Defect formation energy, outward shift of the neighbours and maximum shift of a host atom of point defects in crystals that contain silicon

We start from a table of 13 point defects in crystals that contain silicon. The columns give the defect formation energy, outward shift of the neighbours and maximum shift of a host atom, which were obtained from SevenNet-0 calculations run in SevenNet 0.13.0.

```
crystal     crystal structure                                               defect  defect formation energy (eV)  mean outward shift of neighbours (Å)  max. shift of a host atom (Å)
SiSn                     Imm2           Sn vacancy (site 3 of 3), cell of 29 atoms                           0.3                                -0.809                          2.590
Si3Ge3SnC                 R3m                         Ge vacancy, cell of 31 atoms                           0.7                                -0.252                          0.862
SiGeO4                   Cmmm  O vacancy (next to 1 Ge and 2 Si), cell of 23 atoms                           4.6                                -0.156                          0.759
SiO2                   Pna2_1            O vacancy (site 2 of 2), cell of 23 atoms                           1.1                                -0.310                          0.554
ScInSiGeO7                 P1            O vacancy (site 6 of 7), cell of 32 atoms                           5.7                                -0.055                          0.553
Mg4SiSnO8               F-43m                  Si-on-Mg antisite, cell of 28 atoms                           3.7                                -0.045                          0.297
Si7Ge                      Pm                         Ge vacancy, cell of 31 atoms                           2.3                                -0.227                          0.287
Si4SnC5                  P3m1           Si vacancy (site 1 of 4), cell of 29 atoms                           8.2                                 0.224                          0.229
Si9Ge                     R3m           Si vacancy (site 6 of 9), cell of 39 atoms                           2.3                                -0.168                          0.224
Hf2TiSi6                 C222                  Si-on-Ti antisite, cell of 36 atoms                           2.8                                 0.089                          0.170
Mg4SiGe                P4/mmm                  Mg-on-Si antisite, cell of 24 atoms                           1.8                                 0.144                          0.144
CoNi2Si6                P-3m1                  Si-on-Ni antisite, cell of 36 atoms                           2.4                                 0.109                          0.140
Si3Ge5Sn2                Imm2    Ge-on-Si antisite (site 1 of 2), cell of 30 atoms                           0.0                                 0.050                          0.052
```

Now compare outward shift of the neighbours with maximum shift of a host atom. On the whole, the crystals with a larger outward shift of the neighbours are the ones whose maximum shift of a host atom is smaller. Compare the Si vacancy in Si4SnC5 and the Ge-on-Si antisite in Si3Ge5Sn2. The Si vacancy in Si4SnC5 has the larger outward shift of the neighbours, 0.224 Å against 0.050 Å. But its maximum shift of a host atom, 0.229 Å, is larger than the 0.052 Å of the Ge-on-Si antisite in Si3Ge5Sn2. Each defect is neutral, and any atom added or removed is exchanged with its pure element.